This memo reports bulk modulus, shear modulus, transverse speed of sound and density for 8 crystals that contain cobalt. All values come from optB88-vdW calculations in VASP 6.6.1.

```
crystal     structure  bulk modulus (GPa)  shear modulus (GPa)  transverse speed of sound (km/s)  density (g/cm³)
Al2CoPt       Heusler                 176                   70                               2.7             9.63
Al2CoNi       Heusler                 164                   59                               3.1             6.02
FeCo3      Cu3Au type                 207                   87                               3.1             8.80
Co3W       Cu3Au type                 278                  151                               3.4            12.96
Al2Co    antifluorite                 117                   50                               3.5             4.17
Al3Co      Cu3Au type                 124                   59                               3.7             4.27
Al3Co2          P-3m1                 140                   78                               4.0             4.86
AlCo        CsCl type                 182                  107                               4.1             6.20
```

Crystals with a higher bulk modulus mostly have a higher density as well. The trend fails for FeCo3 against Al2CoPt: FeCo3 leads in bulk modulus (207 GPa against 176 GPa), but its density is lower (8.80 g/cm³ against 9.63 g/cm³). At 12.96 g/cm³, the density of Co3W is the highest in the set. Al2Co has the lowest, 4.17 g/cm³.